Calculations with PBEsol in Quantum ESPRESSO 7.5 gave the minimum direct gaps shown here for 15 crystals that contain oxygen. The crystal structures were relaxed beforehand with PBE. The mean atomic mass derives from the composition alone and was not part of the calculations.

| crystal | structure | mean atomic mass (u) | minimum direct gap (eV) |
|---|---|---|---|
| MgHfSi2O7 | C2 | 33.72 | 4.8 |
| HfTiO4 | F-43m | 48.39 | 4.0 |
| HfO2 | fluorite | 70.16 | 3.8 |
| Sr2ZrHfO6 | P4/mmm | 54.09 | 3.7 |
| TiO2 | P6_222 | 26.62 | 3.4 |
| Ba2ZrO4 | I4/mmm | 61.41 | 3.2 |
| KScTi2O6 | Amm2 | 27.58 | 3.1 |
| SiAs2O5 | Cmc2_1 | 32.24 | 3.1 |
| La4Ti3O12 | R-3 | 46.91 | 3.0 |
| MgO | Pm-3n | 20.15 | 2.8 |
| ZrTiGe2O6 | P4mm | 38.03 | 2.8 |
| CaTiO3 | I4/mcm | 27.19 | 2.3 |
| WO3 | P6/mmm | 57.96 | 1.3 |
| MgZn2O3 | Cm | 33.84 | 1.3 |
| In2O3 | R-3c | 55.53 | 0.9 |

In2O3 has the smallest minimum direct gap in the table, at 0.9 eV. The largest minimum direct gap, 4.8 eV, is found for MgHfSi2O7. A relation between mean atomic mass and minimum direct gap cannot be made out from these values. For the 4 entries that contain hafnium, the mean minimum direct gap is 4.1 eV, compared with 2.5 eV for all other entries. Although MgHfSi2O7 and MgZn2O3 are close in mean atomic mass, at 33.72 u and 33.84 u, they differ clearly in minimum direct gap, at 4.8 eV and 1.3 eV.